Table: mean nearest-neighbour distance, net spin moment per atom and surface energy of films with (11-20) faces

You'll find 7 films with (11-20) faces listed below together with their mean nearest-neighbour distance, net spin moment per atom and surface energy, each calculated with PBEsol using the unnamed plane-wave code.

```
crystal         crystal structure    film  mean nearest-neighbour distance (Å)  net moment per atom (μB)  surface energy (J/m²)
TiCrCN(11-20)                 R3m   7.4 Å                               1.8951                      0.19                  2.717
ZrCrCN(11-20)                P3m1   7.6 Å                               1.9475                      0.11                  1.495
TaCo2Cu(11-20)               P3m1   5.3 Å                               2.3953                      0.61                  1.853
CoCuAg(11-20)                P3m1   5.3 Å                               2.4101                      0.58                  1.525
Mn2TeSe(11-20)                R3m   4.2 Å                               2.5005                      2.48                  0.371
CsNiCl3(11-20)           P6_3/mmc  10.6 Å                               2.5572                      0.40                  0.189
Cr2Te3(11-20)                 R-3  13.5 Å                               2.6433                      1.20                  0.682
```

- In most cases a larger mean nearest-neighbour distance goes with a lower surface energy, although there are exceptions.
- TaCo2Cu(11-20) goes against this: its mean nearest-neighbour distance is larger than that of ZrCrCN(11-20) (2.3953 Å against 1.9475 Å), yet its surface energy is higher (1.853 J/m² against 1.495 J/m²).
- Of all the crystals here, TiCrCN(11-20) has the highest surface energy (2.717 J/m²) and CsNiCl3(11-20) the lowest (0.189 J/m²).